# Table of effective electron mass, band gap and effective hole mass for crystals of space group Cm

This table holds calculated effective electron mass, band gap and effective hole mass for 6 crystals of space group Cm. The method is AM05, the program SIESTA. The crystal structures come from an earlier relaxation with r2SCAN.

```json
[
  {"crystal": "ZrTiSnPb3O9", "electron mass (mₑ)": 0.38, "band gap (eV)": 2.56, "hole mass (mₑ)": 0.7},
  {"crystal": "Zn6Al3GaO12", "electron mass (mₑ)": 0.26, "band gap (eV)": 1.70, "hole mass (mₑ)": 1.3},
  {"crystal": "GeC7", "electron mass (mₑ)": 0.41, "band gap (eV)": 1.50, "hole mass (mₑ)": 0.5},
  {"crystal": "Cd5SeS4", "electron mass (mₑ)": 0.11, "band gap (eV)": 1.06, "hole mass (mₑ)": 0.3},
  {"crystal": "Sr2Mg3CdBi2Sb2", "electron mass (mₑ)": 0.07, "band gap (eV)": 0.61, "hole mass (mₑ)": 0.1},
  {"crystal": "ZnCd5Te3Se3", "electron mass (mₑ)": 0.06, "band gap (eV)": 0.47, "hole mass (mₑ)": 0.2}
]
```

The largest effective electron mass in the table belongs to GeC7, 0.41 mₑ, the smallest to ZnCd5Te3Se3, 0.06 mₑ. Effective electron mass and band gap tend to rise together, with a larger effective electron mass mostly paired with a larger band gap.

Against this tendency, GeC7 has a larger effective electron mass than ZrTiSnPb3O9 (0.41 mₑ against 0.38 mₑ) and yet a smaller band gap (1.50 eV against 2.56 eV). Averaged over the 3 crystals that contain cadmium, the effective electron mass is 0.08 mₑ, against 0.35 mₑ for the others.